Computed densities of states near the Fermi level of crystals of three elements

Computed values of the densities of states near the Fermi level are given for 17 crystals of three elements. We used rSCAN within VASP 6.6.1. We used structures relaxed previously with r2SCAN. The calculations do not produce the mean atomic mass. We obtain it from the formula of each crystal.

```
crystal            DOS within 0.2 eV of the Fermi level (states/eV per atom)  mean atomic mass (u)
Ba2CaN2 (I4/mmm)                                                       0.841                    69
HfAgSn (P-62m)                                                         0.757                   135
La2InRh2 (P4/mbm)                                                      0.559                   120
TaNbS5 (Pm)                                                            0.545                    62
TiNiSi4 (Amm2)                                                         0.510                    36
TaAl3Ag2 (P4mm)                                                        0.415                    80
ScCdGe (P6_3mc)                                                        0.392                    77
NbMoN2 (P-6m2)                                                         0.390                    54
TiNiSi2 (Pmn2_1)                                                       0.341                    41
Ta2NbP3 (P-62m)                                                        0.337                    91
TaNb4C5 (C2/m)                                                         0.333                    61
VWSi4 (Cmmm)                                                           0.310                    58
Ni4SiSn3 (Pm)                                                          0.303                    77
SiSn2Pb5 (P3m1)                                                        0.253                   163
Pt6Si2Ge (Fmmm)                                                        0.248                   144
InBSb2 (R3m)                                                           0.137                    92
SiGeSn2 (Pmm2)                                                         0.036                    85
```

No systematic dependence of the density of states near the Fermi level on the mean atomic mass appears in these data. The density of states near the Fermi level spans from 0.036 states/eV per atom for SiGeSn2 to 0.841 states/eV per atom for Ba2CaN2. The 3 crystals that contain germanium have a mean density of states near the Fermi level of 0.225 states/eV per atom. The remaining crystals average 0.431 states/eV per atom.